Listed below are 9 films with (11-20) faces that contain arsenic with their band gap, electron affinity and ionisation energy, calculated in SIESTA at the PBE level.

```
crystal            crystal structure                     film  band gap (eV)  electron affinity (eV)  ionisation energy (eV)
Al3Ga2AsP4(11-20)                R3m                    5.9 Å          0.428                   4.936                   5.364
Al2InAs3(11-20)                 P3m1                    6.2 Å          0.481                   4.682                   5.163
NiAs2O6(11-20)                 P-31m                    7.3 Å          0.705                   5.867                   6.572
GaIn2As3(11-20)                    –  11 Å, As at the surface          0.769                   4.024                   4.794
Ga2SbAs(11-20)                  P3m1                   10.6 Å          0.797                   3.895                   4.692
Al3GaAs3P(11-20)                 R3m                   10.0 Å          0.850                   4.307                   5.157
Al4SbAs3(11-20)                  R3m                    8.3 Å          0.994                   4.030                   5.024
AlIn2Sb2As(11-20)               P3m1                    9.0 Å          0.999                   3.669                   4.668
NaBeAs(11-20)               P6_3/mmc                    3.8 Å          1.717                   2.279                   3.996
```

No crystal changes position when the table is sorted by electron affinity instead of by ionisation energy. NiAs2O6(11-20) shows the highest ionisation energy in the table, 6.572 eV. The lowest ionisation energy, 3.996 eV, belongs to NaBeAs(11-20).